## Computed maximum atomic spin moment and degree of spin polarisation near the Fermi level for a set of crystals that contain lead

Below are 9 crystals that contain lead with their maximum atomic spin moment and degree of spin polarisation near the Fermi level. All values were calculated with r2SCAN+rVV10 using VASP. The crystal structures were relaxed beforehand with PBE.

```
crystal     structure  max. spin moment of an atom (μB)  degree of spin polarisation (%)
TiBeCdPb2      P4/nmm                              0.97                            10.89
Mn2Al2GaPb       P4mm                              3.19                            31.84
MnPb            P2_13                              4.01                            38.00
CaTiBePb2      P4/nmm                              1.30                            14.77
HfRuPb2O6        C2/m                              1.46                           100.00
SrTiBePb2      P4/nmm                              1.38                            23.78
Sr2MnRePb4      I-4m2                              3.90                            32.37
Fe2Co4SiPb       R-3m                              3.04                            27.96
CoAg2Pb       Heusler                              1.99                            16.84
```

Where the degree of spin polarisation near the Fermi level is higher, the maximum atomic spin moment is mostly larger too. HfRuPb2O6 and Mn2Al2GaPb do not fit. The degree of spin polarisation near the Fermi level is higher for HfRuPb2O6 (100.00 % against 31.84 %), while the maximum atomic spin moment of HfRuPb2O6 is smaller (1.46 μB against 3.19 μB).

Of all entries, HfRuPb2O6 has the highest degree of spin polarisation near the Fermi level, at 100.00 %, and TiBeCdPb2 the lowest, at 10.89 %. For the 3 crystals that contain titanium, the mean degree of spin polarisation near the Fermi level is 16.48 %, against 41.17 % for the others.